Films with (11-20) faces: electron affinity and ionisation energy

The table lists the electron affinity and ionisation energy of 12 films with (11-20) faces, calculated with PBE in CP2K. These calculations use structures previously relaxed with PBEsol.

| crystal | crystal structure | film | electron affinity (eV) | ionisation energy (eV) |
|---|---|---|---|---|
| AlInS3(11-20) | R3c | 9.4 Å | 4.69 | 6.054 |
| GaAlN2(11-20) | P3m1 | 9.4 Å | 3.44 | 5.779 |
| Al2AsP(11-20) | P3m1 | 5.9 Å | 4.60 | 5.683 |
| Hg2SeS(11-20) | P3m1 | 6.4 Å | 4.37 | 5.609 |
| GaAlP2(11-20) | R3m | 5.8 Å | 5.11 | 5.565 |
| Zn5Te3Se2(11-20) | R3m | 6.3 Å | 3.63 | 5.300 |
| Al2BAs3(11-20) | P3m1 | 5.7 Å | 4.43 | 4.555 |
| AlInCu2O4(11-20) | R-3m | 6.1 Å | 4.26 | 4.522 |
| AuAsTe2(11-20) | P3m1 | 7.0 Å | 4.18 | 4.291 |
| Mg4SiGe(11-20) | R-3m | 9.0 Å | 3.37 | 3.847 |
| HfSiC2(11-20) | R3m | 6.6 Å | 2.94 | 3.790 |
| Y2ScInN4(11-20) | R-3m | 8.4 Å | 2.74 | 3.345 |

AlInS3(11-20) has the highest ionisation energy, 6.054 eV, and Y2ScInN4(11-20) the lowest, 3.345 eV. A larger electron affinity tends to go with a higher ionisation energy.

Al2BAs3(11-20) and GaAlN2(11-20) run against this: Al2BAs3(11-20) has the larger electron affinity (4.43 eV against 3.44 eV), yet its ionisation energy is lower (4.555 eV against 5.779 eV). The mean ionisation energy is 5.360 eV among the 6 crystals that contain aluminium and 4.364 eV among the rest.